For 10 crystals with the rock-salt structure, the table gives Fermi velocity and density of states near the Fermi level as calculated with PBEsol+SOC in Elk 10.4.9. All structures come from an earlier relaxation with PBE, a different method. The column of mean atomic mass follows from the formula alone.

| crystal | mean Fermi velocity (×10⁵ m/s) | DOS within 0.2 eV of the Fermi level (states/eV per atom) | mean atomic mass (u) |
|---|---|---|---|
| YbTe | 1.041 | 1.032 | 150 |
| VN | 4.310 | 0.864 | 32 |
| LaTe | 6.040 | 0.731 | 133 |
| TaSi | 6.197 | 0.619 | 105 |
| TiN | 7.097 | 0.420 | 31 |
| YTe | 7.720 | 0.583 | 108 |
| TaN | 9.186 | 0.420 | 97 |
| TaC | 9.286 | 0.324 | 96 |
| ZrN | 10.206 | 0.332 | 53 |
| HfN | 10.615 | 0.308 | 96 |

As a rule, a higher density of states near the Fermi level goes with a lower Fermi velocity in this table. YTe runs against this: its density of states near the Fermi level is higher than that of TiN (0.583 states/eV per atom against 0.420 states/eV per atom), yet its Fermi velocity, 7.720 ×10⁵ m/s, is higher than the 7.097 ×10⁵ m/s of TiN. YbTe shows the highest density of states near the Fermi level here (1.032 states/eV per atom), HfN the lowest (0.308 states/eV per atom).